Crystals that contain zinc compared by band gaps

Below are band gaps of 7 crystals that contain zinc. None of the values is measured. They were computed in Quantum ESPRESSO with LDA. These calculations start from structures relaxed with rev-vdW-DF2. Unlike the other columns, the mean atomic mass is taken from the formula.

\begin{tabular}{lrr}
\hline
crystal & band gap (eV) & mean atomic mass (u) \\
\hline
ZnPbTe2 (Pmn2\_1) & 0.471 & 131.9 \\
ZnSnTe2 (Pmn2\_1) & 0.237 & 109.8 \\
ZnPbSe2 (R-3m) & 0.000 & 107.6 \\
ZnPbSe2 (P3m1) & 0.485 & 107.6 \\
MgZnI4 (P2/m) & 1.807 & 99.5 \\
ZnPbO2 (R-3m) & 0.000 & 76.1 \\
ZnSnO2 (P4mm) & 1.468 & 54.0 \\
\hline
\end{tabular}

The 4 crystals that contain lead have a mean band gap of 0.239 eV. The others average 1.171 eV. No clear trend links the band gap to the mean atomic mass here.